Data memo: minimum optical phonon frequency, volume per atom and density of crystals that contain strontium

Calculations with PBE+D3 in CP2K gave the minimum optical phonon frequency, volume per atom and density shown below for 6 crystals that contain strontium.

```
crystal              min. optical phonon at Γ (cm⁻¹)  volume per atom (Å³)  density (g/cm³)
SrAuSi3 (I4mm)                                103.82                  19.1            6.428
SrCd2As2 (P-3m1)                               58.49                  25.7            5.983
SrPbPI (Pmm2)                                 −26.57                  44.3            4.245
Sr2Zn4InTl (R-3m)                              47.46                  23.3            6.740
SrLi4Se2I2 (P4/mmm)                            18.37                  27.5            3.537
SrPbAsI (Pmm2)                                −27.49                  46.3            4.452
```

SrAuSi3 has the highest minimum optical phonon frequency in the table, 103.82 cm⁻¹, and SrPbAsI the lowest, −27.49 cm⁻¹. Sorting by minimum optical phonon frequency shows a tendency: a higher minimum optical phonon frequency is usually paired with a smaller volume per atom. Compare SrCd2As2 and Sr2Zn4InTl. The minimum optical phonon frequency is 58.49 cm⁻¹ for SrCd2As2 and 47.46 cm⁻¹ for Sr2Zn4InTl, and the volume per atom is 25.7 Å³ for SrCd2As2 and 23.3 Å³ for Sr2Zn4InTl. The crystal with the higher minimum optical phonon frequency thus has the larger volume per atom, against the tendency. The 3 crystals that contain iodine have a mean minimum optical phonon frequency of −11.90 cm⁻¹. The others average 69.92 cm⁻¹.

In the table below, negative phonon frequencies denote imaginary modes. An imaginary mode indicates that the structure is not stable in this form.